Maximum shift of a host atom, defect formation energy and outward shift of the neighbours for a set of point defects in crystals that contain tungsten

Calculations with PBE+D3(BJ) in VASP 6.6.1 were carried out for 11 point defects in crystals that contain tungsten. The table gives the resulting maximum shift of a host atom, defect formation energy and outward shift of the neighbours.

```
crystal   crystal structure                                                     defect  max. shift of a host atom (Å)  defect formation energy (eV)  mean outward shift of neighbours (Å)
WMoSeS3                P3m1                 Mo vacancy (next to 6 S), cell of 35 atoms                           0.12                          6.90                                 0.060
W2SeS3                 P3m1                  W vacancy (next to 6 S), cell of 23 atoms                           0.08                          6.38                                 0.013
W3MoSe7S               P3m1                  W vacancy (site 3 of 3), cell of 35 atoms                           0.13                          5.19                                 0.007
W2TeS3                 Imm2            S-on-W antisite (site 3 of 3), cell of 24 atoms                           0.10                          5.18                                 0.034
TaWSeS3                P3m1                        Se-on-Ta antisite, cell of 24 atoms                           0.13                          4.91                                 0.104
W4TeSe7                  Cm           Se-on-W antisite (site 4 of 4), cell of 24 atoms                           0.57                          3.98                                 0.189
NbWS4                  Pmmn                         W-on-Nb antisite, cell of 24 atoms                           0.04                          0.63                                -0.035
WMoSe3S                P3m1                         Se-on-S antisite, cell of 24 atoms                           0.03                          0.54                                 0.027
WMoSe2S2                 Pm  W-on-Mo antisite (next to 1 S and 5 Se), cell of 24 atoms                           0.00                          0.32                                 0.004
WMoTeS3                P3m1           W-on-Mo antisite (site 2 of 2), cell of 48 atoms                           0.01                          0.15                                -0.001
NbW2MoS8               P3m1           Nb-on-W antisite (site 1 of 2), cell of 36 atoms                           0.04                         -0.66                                 0.033
```

The Se-on-W antisite in W4TeSe7 shows the largest outward shift of the neighbours, 0.189 Å, whereas the W-on-Nb antisite in NbWS4 shows the smallest, -0.035 Å. A larger outward shift of the neighbours generally goes together with a larger maximum shift of a host atom in this table. Comparing the Nb-on-W antisite in NbW2MoS8 with the W vacancy in W3MoSe7S gives a counterexample. The outward shift of the neighbours is larger for the Nb-on-W antisite in NbW2MoS8 (0.033 Å against 0.007 Å), while the maximum shift of a host atom is smaller (0.04 Å against 0.13 Å). The same departure is seen for the W-on-Mo antisite in WMoSe2S2 relative to the W-on-Nb antisite in NbWS4. Although the W-on-Mo antisite in WMoSe2S2 has the larger outward shift of the neighbours (0.004 Å against -0.035 Å for the W-on-Nb antisite in NbWS4), its maximum shift of a host atom, 0.00 Å, is smaller than that of the W-on-Nb antisite in NbWS4, which is 0.04 Å. For the defect energies, the defects are neutral and atoms are exchanged with the pure elements.